### Calculated volume per atom and bulk modulus of crystals of four elements

Using UPET at the PET-OMat-S level, the volume per atom and bulk modulus were worked out for 11 crystals of four elements, as the table shows.

```json
[
  {"crystal": "TaNbMoC3 (Imm2)", "volume per atom (Å³)": 11.05, "bulk modulus (GPa)": 301.32},
  {"crystal": "YScAl4N6 (Cm)", "volume per atom (Å³)": 12.20, "bulk modulus (GPa)": 166.63},
  {"crystal": "VCrCl2F6 (Fm-3m)", "volume per atom (Å³)": 13.24, "bulk modulus (GPa)": 101.73},
  {"crystal": "MgZn2Se2S (I-4m2)", "volume per atom (Å³)": 23.46, "bulk modulus (GPa)": 55.32},
  {"crystal": "Co2PdRuSi8 (R3m)", "volume per atom (Å³)": 14.24, "bulk modulus (GPa)": 141.47},
  {"crystal": "VCo2MoSi2 (Pmn2_1)", "volume per atom (Å³)": 12.35, "bulk modulus (GPa)": 218.72},
  {"crystal": "HfTiSi3Ge (Cm)", "volume per atom (Å³)": 15.83, "bulk modulus (GPa)": 121.60},
  {"crystal": "ZrTi2WN4 (P2/m)", "volume per atom (Å³)": 10.37, "bulk modulus (GPa)": 275.82},
  {"crystal": "Sc2AlGaN4 (C2/m)", "volume per atom (Å³)": 10.32, "bulk modulus (GPa)": 202.76},
  {"crystal": "TiNbCo2Si2 (P2_1/m)", "volume per atom (Å³)": 13.26, "bulk modulus (GPa)": 190.17},
  {"crystal": "Al4CoCu2Ir (P4mm)", "volume per atom (Å³)": 12.95, "bulk modulus (GPa)": 151.84}
]
```

Crystals with a larger volume per atom mostly had a lower bulk modulus. Not every pair followed this tendency. TaNbMoC3 had the larger volume per atom (11.05 Å³ against 10.32 Å³ for Sc2AlGaN4), yet its bulk modulus was higher: 301.32 GPa against 202.76 GPa. No crystal in the table exceeded the volume per atom of MgZn2Se2S, which came to 23.46 Å³, and none fell below the 10.32 Å³ of Sc2AlGaN4.